Using GPAW, the electron affinity and minimum direct gap of 9 films that contain aluminium were calculated with r2SCAN. The results are set out in the table below. Before these calculations, the structures were relaxed with PBE.

```
crystal           crystal structure    film  electron affinity (eV)  minimum direct gap (eV)
AlGa2P2N(100)                  Imm2   7.3 Å                   4.600                      0.8
AlGa2As2P(11-20)               P3m1   6.0 Å                   4.866                      0.9
Al2BiAs(11-20)                  R3m   8.6 Å                   3.928                      1.4
Ga3AlN4(010)                     Cm   4.8 Å                   3.977                      1.8
AlAs(110)               zinc blende  12.2 Å                   4.247                      2.0
GaAlAs2(100)                 Pmn2_1   8.1 Å                   3.784                      2.1
AlP(11-20)                 wurtzite  15.5 Å                   3.736                      2.2
GaAlP2(11-20)                   R3m   3.9 Å                   3.691                      2.6
AlGa2N3(010)                   Imm2  14.3 Å                   3.646                      2.6
```

Looking down the column for electron affinity, we find the largest value for AlGa2As2P(11-20) (4.866 eV) and the smallest for AlGa2N3(010) (3.646 eV). On the whole, the electron affinity is smaller where the minimum direct gap is larger, though the tendency is not without exceptions. The tendency has exceptions. One is AlAs(110), which has a larger minimum direct gap than Al2BiAs(11-20) (2.0 eV against 1.4 eV) but an electron affinity of 4.247 eV, larger than the 3.928 eV of Al2BiAs(11-20).